# Calculated Young's modulus, minimum optical phonon frequency and formation energy for crystals that contain germanium

I calculated the Young's modulus, minimum optical phonon frequency and formation energy for 17 crystals that contain germanium with PET-OMat-S, using UPET 0.3.1, and put the results in the table below.

| crystal | structure | Young's modulus (GPa) | min. optical phonon at Γ (cm⁻¹) | formation energy (eV/atom) |
|---|---|---|---|---|
| NiPd2IrGe2 | P-6m2 | 109 | -83.5 | -0.28 |
| Mn4GeTe5 | R-3m | 63 | 35.4 | -0.08 |
| HfGe2Sn | P-4m2 | 19 | 37.1 | 0.27 |
| BaSrAl7Ge | P4mm | 64 | 42.0 | -0.26 |
| Si4GeSn3 | P2 | 86 | 49.4 | 0.14 |
| Si7Ge4C3 | R3m | 132 | 49.8 | 0.32 |
| NiCuGe2 | Pnnm | 77 | 54.1 | -0.09 |
| CeNi2SiGe | I4mm | 134 | 70.8 | -0.73 |
| Ir4SiGe3 | Pm | 194 | 76.2 | -0.41 |
| CoNiSi2Ge2 | R-3m | 109 | 85.9 | -0.28 |
| TiTaSiGe | Cm | 151 | 94.7 | -0.34 |
| CuGeP2 | I-42d | 58 | 96.3 | -0.06 |
| NiIrSiGe | Pmc2_1 | 189 | 96.8 | -0.45 |
| Ni3Pd3Si2Ge | P-6 | 156 | 104.6 | -0.57 |
| Nb3GeN | Cmcm | 224 | 110.2 | -0.74 |
| TaWSi3Ge | Amm2 | 332 | 127.5 | -0.26 |
| V2SiGe3 | Amm2 | 235 | 134.0 | -0.15 |

TaWSi3Ge has the highest Young's modulus in the table (332 GPa), and HfGe2Sn has the lowest Young's modulus (19 GPa). Going up in Young's modulus, the minimum optical phonon frequency mostly goes up as well: a higher Young's modulus tends to come with a higher minimum optical phonon frequency.

It doesn't hold for Si7Ge4C3 and CuGeP2. With 132 GPa against 58 GPa, Si7Ge4C3 has the higher Young's modulus of the two, yet its minimum optical phonon frequency (49.8 cm⁻¹) is lower than that of CuGeP2 (96.3 cm⁻¹). Taking the 10 crystals that contain silicon as one group, their mean Young's modulus is 172 GPa, while the other crystals average 88 GPa. One thing to keep in mind with these phonon frequencies: the negative ones stand for imaginary frequencies, which point to the structure being unstable in this form.